Using GPAW 26.7.0 with PBEsol, we computed surface energy, work function and mean nearest-neighbour distance for 10 films with (0001) faces. The values follow.

| crystal | crystal structure | film | surface energy (J/m²) | work function (eV) | mean nearest-neighbour distance (Å) |
|---|---|---|---|---|---|
| Te(0001) | P3_121 | 8.0 Å | 0.736 | 4.952 | 2.948 |
| InMo3Te3(0001) | P6_3/m | 6.8 Å | 0.925 | 4.335 | 2.748 |
| Ag(0001) | P6_3/mmc | 16.5 Å | 0.992 | 4.565 | 2.852 |
| YGa3(0001) | P6_3/mmc | 6.8 Å | 1.082 | 3.602 | 2.783 |
| NaMo3Se3(0001) | P6_3/m | 11.2 Å | 1.083 | 4.584 | 2.635 |
| MoSn2(0001) | P6_222 | 7.4 Å | 1.298 | 4.262 | 2.794 |
| Ni3Sn(0001) | P6_3/mmc | 8.4 Å | 1.674 | 4.850 | 2.512 |
| MoSi2(0001) | P6_222 | 8.8 Å | 2.289 | 4.298 | 2.492 |
| Rh(0001) | hcp | 8.7 Å | 2.316 | 5.365 | 2.648 |
| VSi2(0001) | P6_422 | 10.5 Å | 2.400 | 4.213 | 2.471 |

A higher surface energy mostly goes with a smaller mean nearest-neighbour distance. Compared with InMo3Te3(0001), MoSn2(0001) has a higher surface energy (1.298 J/m², 0.925 J/m²) and still a larger mean nearest-neighbour distance (2.794 Å, 2.748 Å). VSi2(0001) shows the highest surface energy here (2.400 J/m²), while Te(0001) shows the lowest (0.736 J/m²).